**A table of volume per atom and formation energy for crystals that contain niobium**

We calculated the volume per atom and formation energy of 12 crystals that contain niobium with PBEsol, using VASP 6.6.1, and list them in the table. The mean atomic mass listed here follows from the formula and is not an outcome of the calculations.

| crystal | volume per atom (Å³) | formation energy (eV/atom) | mean atomic mass (u) |
|---|---|---|---|
| Nb5Ga2W (P-4m2) | 16.453 | -0.171 | 98.48 |
| NbCuSe3 (C2/m) | 22.216 | -0.367 | 78.67 |
| DyNbS4 (I-4m2) | 23.378 | -1.157 | 63.94 |
| ZrTaNbSi6 (P2) | 14.921 | -0.633 | 59.29 |
| LuNbO4 (P2_1) | 11.343 | -3.187 | 55.31 |
| LiNb (Pmma) | 17.078 | 0.494 | 49.92 |
| KNbNCl (P-6m2) | 16.269 | -0.601 | 45.37 |
| KLaTiNbO6 (F-43m) | 12.291 | -3.010 | 41.48 |
| Nb2B2S7O (Cm) | 16.193 | -0.798 | 37.32 |
| Zr2NbSiO8 (P-4m2) | 10.464 | -2.825 | 35.95 |
| NaNbO3 (Cmcm) | 11.770 | -2.603 | 32.78 |
| Na3LiNb4O12 (R3) | 11.665 | -2.614 | 31.98 |

On the whole, the volume per atom is larger where the formation energy is higher, although the rule is not strict. Not every pair fits, however. Compared with DyNbS4, Nb5Ga2W has the higher formation energy, -0.171 eV/atom against -1.157 eV/atom, and still its volume per atom of 16.453 Å³ is smaller than the 23.378 Å³ of DyNbS4. Of the crystals in the table, DyNbS4 has the largest volume per atom, at 23.378 Å³, while Zr2NbSiO8 has the smallest, at 10.464 Å³. A mean volume per atom of 12.288 Å³ belongs to the 6 crystals that contain oxygen, and one of 18.386 Å³ to all the others. The calculations treat all candidates alike, but they do not show whether each can be made, and some of these crystals are purely hypothetical.